For 14 crystals of space group Cmce, the table gives the mean nearest-neighbour distance and density that UPET yields at the PET-OMat-S level. Unlike the other columns, the mean atomic mass depends only on the formula.

| crystal | mean nearest-neighbour distance (Å) | mean atomic mass (u) | density (g/cm³) |
|---|---|---|---|
| Hf2Ni3Si4 | 2.42 | 71.7 | 8.799 |
| Ca2RuO4 | 2.08 | 35.0 | 4.588 |
| SnBi | 3.17 | 163.8 | 8.731 |
| Bi2TeO6 | 2.09 | 71.3 | 8.497 |
| LaSb2 | 3.07 | 127.5 | 6.847 |
| CoSi2 | 2.34 | 38.4 | 5.077 |
| AlIn3P4 | 2.61 | 61.9 | 5.009 |
| WBi2O6 | 2.07 | 77.5 | 9.147 |
| Ba4Ti3O10 | 2.15 | 50.2 | 5.789 |
| Ga | 2.53 | 69.7 | 5.717 |
| Bi | 3.31 | 209.0 | 10.720 |
| LaBi2 | 3.22 | 185.6 | 9.194 |
| La2Co3 | 2.62 | 90.9 | 7.924 |
| Rb2CuBr2Cl2 | 2.68 | 66.5 | 3.435 |

A higher mean atomic mass tends to go with a larger mean nearest-neighbour distance in this set. WBi2O6 and AlIn3P4 run against this tendency: WBi2O6 has the higher mean atomic mass of the two (77.5 u against 61.9 u), yet its mean nearest-neighbour distance, 2.07 Å, is smaller than that of AlIn3P4, 2.61 Å. The comparison of Hf2Ni3Si4 with Rb2CuBr2Cl2 gives a further exception. With 71.7 u against 66.5 u, Hf2Ni3Si4 has the higher mean atomic mass, while its mean nearest-neighbour distance of 2.42 Å is smaller than the 2.68 Å of Rb2CuBr2Cl2. The table places Bi at the top in mean nearest-neighbour distance, with 3.31 Å, and WBi2O6 at the bottom, with 2.07 Å.